**A comparison of volume per atom and band gap across crystals that contain lithium**

The volume per atom and band gap shown below were computed for 6 crystals that contain lithium using PBE+D3(BJ)-ATM in the unnamed code. Unlike the other columns, the mean atomic mass is fixed by the formula and needs no calculation.

```
crystal  structure  mean atomic mass (u)  volume per atom (Å³)  band gap (eV)
NaLiTe2       P3m1                  71.3                  27.4           0.00
NaLiSe2       P3m1                  47.0                  21.6           0.30
NaLiS2        P3m1                  23.5                  18.6           1.14
LiScS2        R-3m                  29.0                  17.1           1.39
LiAg3     P6_3/mmc                  82.6                  16.3           0.00
NaLiO2        P3m1                  15.5                  10.4           1.93
```

On the whole, the band gap is smaller where the mean atomic mass is higher, although the trend is not strict. Among the departures from this tendency is LiScS2. Its mean atomic mass of 29.0 u exceeds the 23.5 u of NaLiS2, whereas its band gap (1.39 eV) is larger than the 1.14 eV found for NaLiS2.